**Table of band gap and lattice parameter a for crystals of space group I-4**

Calculated quantities: band gap and lattice parameter a. Set: 7 crystals of space group I-4. Method: optB88-vdW. Program: VASP 6.6.1.

```
crystal	band gap (eV)	a (Å)
GeCO4	4.13	4.470
SiGeO4	4.38	4.912
Al4SeC2S	1.59	5.128
Ga4SeC2S	1.47	5.201
Li2BeSnS4	2.36	5.562
In4SeC2S	0.30	5.686
AlInCu2Te4	0.41	6.186
```

Crystals with a larger band gap mostly have a smaller lattice parameter a. The tendency does not hold for SiGeO4 compared with GeCO4. Although the band gap of SiGeO4 is larger (4.38 eV against 4.13 eV), its lattice parameter a, 4.912 Å, is larger than the 4.470 Å of GeCO4.

The largest band gap in the table belongs to SiGeO4 (4.38 eV), the smallest to In4SeC2S (0.30 eV). For the subset of 3 crystals that contain selenium, the average band gap is 1.12 eV. The complementary subset averages 2.82 eV.